We consider 18 crystals that contain arsenic. For each of them, median optical transition energy, extinction coefficient at 589 nm and effective electron mass were calculated with r2SCAN, using VASP.

```json
[
  {"crystal": "Sc2In2As3F3 (C2)", "median optical transition energy (eV)": 3.04, "extinction coefficient at 589 nm": 1.4, "electron mass (mₑ)": 0.217},
  {"crystal": "CaMg2AsN (P4/mmm)", "median optical transition energy (eV)": 3.81, "extinction coefficient at 589 nm": 0.6, "electron mass (mₑ)": 0.065},
  {"crystal": "CuSiAsS (R3m)", "median optical transition energy (eV)": 4.37, "extinction coefficient at 589 nm": 0.5, "electron mass (mₑ)": 0.254},
  {"crystal": "CdSiAs2 (I-42d)", "median optical transition energy (eV)": 3.80, "extinction coefficient at 589 nm": 0.4, "electron mass (mₑ)": 0.077},
  {"crystal": "AlGa4In3As8 (Pm)", "median optical transition energy (eV)": 3.99, "extinction coefficient at 589 nm": 0.4, "electron mass (mₑ)": 0.039},
  {"crystal": "Mg2SiSnAs4 (I-4)", "median optical transition energy (eV)": 4.19, "extinction coefficient at 589 nm": 0.3, "electron mass (mₑ)": 0.137},
  {"crystal": "Mg2AsP7 (P1)", "median optical transition energy (eV)": 4.71, "extinction coefficient at 589 nm": 0.3, "electron mass (mₑ)": 0.421},
  {"crystal": "GaAs (wurtzite)", "median optical transition energy (eV)": 4.15, "extinction coefficient at 589 nm": 0.2, "electron mass (mₑ)": 0.054},
  {"crystal": "CsMg4AsN2 (P4/mmm)", "median optical transition energy (eV)": 4.89, "extinction coefficient at 589 nm": 0.1, "electron mass (mₑ)": 0.209},
  {"crystal": "Ba3As2S8 (P-3m1)", "median optical transition energy (eV)": 6.51, "extinction coefficient at 589 nm": 0.0, "electron mass (mₑ)": 0.407},
  {"crystal": "Ba3AsPS8 (P3m1)", "median optical transition energy (eV)": 6.71, "extinction coefficient at 589 nm": 0.0, "electron mass (mₑ)": 0.430},
  {"crystal": "BaSrAs2O6 (Cm)", "median optical transition energy (eV)": 7.99, "extinction coefficient at 589 nm": 0.0, "electron mass (mₑ)": 0.373},
  {"crystal": "MgSiAs2 (I-42d)", "median optical transition energy (eV)": 4.54, "extinction coefficient at 589 nm": 0.0, "electron mass (mₑ)": 0.345},
  {"crystal": "Al2AsN (Cm)", "median optical transition energy (eV)": 5.46, "extinction coefficient at 589 nm": 0.0, "electron mass (mₑ)": 0.223},
  {"crystal": "AlAs (wurtzite)", "median optical transition energy (eV)": 4.89, "extinction coefficient at 589 nm": 0.0, "electron mass (mₑ)": 0.309},
  {"crystal": "BaHfAs2O8 (P-3m1)", "median optical transition energy (eV)": 10.34, "extinction coefficient at 589 nm": 0.0, "electron mass (mₑ)": 0.490},
  {"crystal": "BAs (zinc blende)", "median optical transition energy (eV)": 5.99, "extinction coefficient at 589 nm": 0.0, "electron mass (mₑ)": 0.288},
  {"crystal": "Al6AsN5 (P31m)", "median optical transition energy (eV)": 7.64, "extinction coefficient at 589 nm": 0.0, "electron mass (mₑ)": 0.286}
]
```

The median optical transition energy ranges from 3.04 eV for Sc2In2As3F3 to 10.34 eV for BaHfAs2O8. So BaHfAs2O8 has the highest value, and Sc2In2As3F3 has the lowest. There is a general trend between the median optical transition energy and the extinction coefficient at 589 nm. It is not strict, but a higher median optical transition energy mostly means a lower extinction coefficient at 589 nm. An example against the trend is CsMg4AsN2 compared with MgSiAs2. With 4.89 eV against 4.54 eV, CsMg4AsN2 has the higher median optical transition energy. Its extinction coefficient at 589 nm, however, is higher: 0.1 against 0.0. We find the same kind of exception for CuSiAsS and GaAs. Here CuSiAsS has the higher median optical transition energy, 4.37 eV compared with 4.15 eV. Its extinction coefficient at 589 nm should then follow the tendency. Instead, the extinction coefficient at 589 nm of CuSiAsS is higher, at 0.5 compared with 0.2 for GaAs. Of the crystals in the table, 4 contain barium. Their average median optical transition energy is 7.89 eV. For the remaining crystals the average is 4.68 eV.

A calculation like this cannot settle whether a crystal can be made. Several of the crystals here exist only on paper.